We calculate the maximum atomic spin moment and density of states near the Fermi level of 20 point defects in crystals that contain palladium with PBEsol, using VASP, and collect the results in the table below.

```json
[
  {"crystal": "EuAl9CoPd", "crystal structure": "P-6m2", "defect": "Al vacancy (2-fold site), cell of 23 atoms", "max. spin moment of an atom (μB)": 6.6, "DOS within 0.4 eV of the Fermi level (states/eV per atom)": 0.528},
  {"crystal": "MnPd2", "crystal structure": "Pnma", "defect": "Cr-doped, cell of 24 atoms", "max. spin moment of an atom (μB)": 3.8, "DOS within 0.4 eV of the Fermi level (states/eV per atom)": 0.632},
  {"crystal": "MnPd", "crystal structure": "CsCl type", "defect": "Co-doped, cell of 32 atoms", "max. spin moment of an atom (μB)": 3.8, "DOS within 0.4 eV of the Fermi level (states/eV per atom)": 0.643},
  {"crystal": "MnInPd2Rh2", "crystal structure": "Pm", "defect": "12.5% Au", "max. spin moment of an atom (μB)": 3.6, "DOS within 0.4 eV of the Fermi level (states/eV per atom)": 0.875},
  {"crystal": "MnFe2Ni6Pd3", "crystal structure": "Pm", "defect": "Ni vacancy (next to 2 Fe, 2 Mn, 4 Ni and 4 Pd), cell of 23 atoms", "max. spin moment of an atom (μB)": 3.6, "DOS within 0.4 eV of the Fermi level (states/eV per atom)": 0.807},
  {"crystal": "FePd", "crystal structure": "R-3m", "defect": "Mn-doped, cell of 32 atoms", "max. spin moment of an atom (μB)": 3.5, "DOS within 0.4 eV of the Fermi level (states/eV per atom)": 0.950},
  {"crystal": "MnFe2Ni5Pd4", "crystal structure": "Pmm2", "defect": "20% Co", "max. spin moment of an atom (μB)": 3.5, "DOS within 0.4 eV of the Fermi level (states/eV per atom)": 0.847},
  {"crystal": "Mn2PdIr", "crystal structure": "C2/m", "defect": "Pd vacancy, cell of 31 atoms", "max. spin moment of an atom (μB)": 3.2, "DOS within 0.4 eV of the Fermi level (states/eV per atom)": 1.004},
  {"crystal": "FeNiPdPt", "crystal structure": "Pmmm", "defect": "12.5% Al", "max. spin moment of an atom (μB)": 3.1, "DOS within 0.4 eV of the Fermi level (states/eV per atom)": 0.965},
  {"crystal": "Fe5Co4Pd", "crystal structure": "P4/mmm", "defect": "25% Ru", "max. spin moment of an atom (μB)": 2.8, "DOS within 0.4 eV of the Fermi level (states/eV per atom)": 1.029},
  {"crystal": "Fe6Co3Ni2Pd", "crystal structure": "Cmmm", "defect": "Pd-on-Fe antisite (next to 4 Co, 4 Fe, 2 Ni and 2 Pd), cell of 24 atoms", "max. spin moment of an atom (μB)": 2.7, "DOS within 0.4 eV of the Fermi level (states/eV per atom)": 1.016},
  {"crystal": "Fe4CoNi2Pd", "crystal structure": "Amm2", "defect": "Fe-on-Pd antisite, cell of 32 atoms", "max. spin moment of an atom (μB)": 2.6, "DOS within 0.4 eV of the Fermi level (states/eV per atom)": 1.078},
  {"crystal": "Fe3PdN", "crystal structure": "Pm-3m", "defect": "12.5% O", "max. spin moment of an atom (μB)": 2.6, "DOS within 0.4 eV of the Fermi level (states/eV per atom)": 0.931},
  {"crystal": "PdPt2", "crystal structure": "I4/mmm", "defect": "Co-doped, cell of 27 atoms", "max. spin moment of an atom (μB)": 2.1, "DOS within 0.4 eV of the Fermi level (states/eV per atom)": 1.501},
  {"crystal": "Co5PdPt4", "crystal structure": "P4/mmm", "defect": "12.5% Au", "max. spin moment of an atom (μB)": 1.9, "DOS within 0.4 eV of the Fermi level (states/eV per atom)": 1.211},
  {"crystal": "Co2Ni3Pd", "crystal structure": "P3m1", "defect": "8.33% Zn, −3% biaxial strain in the (0001) plane", "max. spin moment of an atom (μB)": 1.7, "DOS within 0.4 eV of the Fermi level (states/eV per atom)": 1.155},
  {"crystal": "NiPd", "crystal structure": "C2/m", "defect": "12.5% Ag", "max. spin moment of an atom (μB)": 0.8, "DOS within 0.4 eV of the Fermi level (states/eV per atom)": 1.410},
  {"crystal": "Ni2Pd", "crystal structure": "Immm", "defect": "10% Pt", "max. spin moment of an atom (μB)": 0.8, "DOS within 0.4 eV of the Fermi level (states/eV per atom)": 1.486},
  {"crystal": "Ni5Pd", "crystal structure": "C2/m", "defect": "Ag-doped, cell of 36 atoms", "max. spin moment of an atom (μB)": 0.7, "DOS within 0.4 eV of the Fermi level (states/eV per atom)": 1.488},
  {"crystal": "VPd3", "crystal structure": "I4/mmm", "defect": "20% W", "max. spin moment of an atom (μB)": 0.6, "DOS within 0.4 eV of the Fermi level (states/eV per atom)": 0.823}
]
```

The table shows a tendency for the maximum atomic spin moment to decrease as the density of states near the Fermi level increases. Fe5Co4Pd with 25% Ru departs from this tendency. Its density of states near the Fermi level is higher than that of VPd3 with 20% W (1.029 states/eV per atom against 0.823 states/eV per atom), but its maximum atomic spin moment is larger (2.8 μB against 0.6 μB).

The mean maximum atomic spin moment is 3.6 μB among the 6 crystals that contain manganese and 2.3 μB among the others. The Al vacancy in EuAl9CoPd has the largest maximum atomic spin moment in the table (6.6 μB), and VPd3 with 20% W has the smallest maximum atomic spin moment (0.6 μB). The Ni vacancy in MnFe2Ni6Pd3 and VPd3 with 20% W have nearly the same density of states near the Fermi level (0.807 states/eV per atom and 0.823 states/eV per atom), but clearly different values of the maximum atomic spin moment (3.6 μB and 0.6 μB).